# Calculated formation energy and elastic constant C11 for crystals that contain oxygen

Calculations with MACE-MPA-0 in MACE give the formation energy and elastic constant C11 of the 9 crystals that contain oxygen shown in the table.

| crystal | formation energy (eV/atom) | C11 (GPa) |
|---|---|---|
| LaHf2TaO8 (I-4) | −3.469 | 253.36 |
| La2TiGaO6 (P4/mmm) | −3.073 | 317.81 |
| NaLiTa2O6 (R3) | −2.827 | 200.63 |
| BaTi2SnO6 (Fm-3m) | −2.788 | 287.90 |
| ZrNbSnO6 (P3m1) | −2.518 | 253.52 |
| MgSc2PbO6 (P-6m2) | −2.496 | 168.84 |
| ZrPb2O6 (P-3m1) | −1.726 | 184.68 |
| Ti4In2BO (P-3m1) | −0.888 | 178.37 |
| Ag2O (Pn-3m) | −0.181 | 65.06 |

Crystals with a higher formation energy tend to have a lower elastic constant C11. An exception: BaTi2SnO6 has a higher formation energy than LaHf2TaO8 (−2.788 eV/atom and −3.469 eV/atom), but the elastic constant C11 of BaTi2SnO6, 287.90 GPa, is higher than that of LaHf2TaO8, 253.36 GPa. The elastic constant C11 ranges from 65.06 GPa for Ag2O to 317.81 GPa for La2TiGaO6.